Crystals of space group P-4m2: densities of states near the Fermi level

I computed densities of states near the Fermi level for 12 crystals of space group P-4m2 with PBEsol, using FLEUR. The results are in the table. The structures were relaxed beforehand with r2SCAN. The mean atomic mass column comes straight from the formula.

| crystal | DOS within 0.2 eV of the Fermi level (states/eV per atom) | mean atomic mass (u) |
|---|---|---|
| Zr2PdSb3 | 0.542 | 109 |
| GeSnPb2 | 0.210 | 151 |
| Ge3Sn | 0.060 | 84 |
| Ti2CuSb3 | 0.783 | 87 |
| TlCuO2 | 0.686 | 75 |
| Pt2IN | 0.476 | 133 |
| Ge3Pb | 0.121 | 106 |
| Ge3C | 0.093 | 57 |
| Mg2Co3Ni3C2 | 0.621 | 43 |
| Zr2AlSb3 | 0.380 | 96 |
| Zr2GaSb3 | 0.376 | 103 |
| SiGe2C | 0.065 | 46 |

I find no clear relation between the mean atomic mass and the density of states near the Fermi level in this table.